This table holds calculated degree of spin polarisation near the Fermi level, maximum atomic spin moment and density of states near the Fermi level for 7 crystals of space group I4/mcm. I ran the calculations in VASP at the LDA level. The structures used here were relaxed beforehand with PBEsol. Unlike the other columns, the mean atomic mass comes from the formula, not from the calculations.

| crystal | mean atomic mass (u) | degree of spin polarisation (%) | max. spin moment of an atom (μB) | DOS within 0.2 eV of the Fermi level (states/eV per atom) |
|---|---|---|---|---|
| MnSn2 | 97.45 | 30 | 1.99 | 0.6 |
| SrRuO3 | 47.34 | 11 | 0.78 | 0.8 |
| Fe2B | 40.83 | 4 | 1.43 | 1.0 |
| Co2B | 42.89 | 48 | 0.80 | 1.1 |
| Co2Cu | 60.47 | 72 | 1.58 | 1.2 |
| Co2Ni | 58.85 | 74 | 1.67 | 1.2 |
| Co2Pd | 74.76 | 75 | 1.79 | 1.3 |

As a rule, the mean atomic mass and the maximum atomic spin moment rise together in this table, though not in every case. The tendency does not hold for SrRuO3 and Fe2B. The mean atomic mass of SrRuO3 is higher (47.34 u against 40.83 u), but its maximum atomic spin moment (0.78 μB) is smaller than that of Fe2B (1.43 μB). Of the crystals listed, MnSn2 has the largest maximum atomic spin moment (1.99 μB) and SrRuO3 the smallest maximum atomic spin moment (0.78 μB).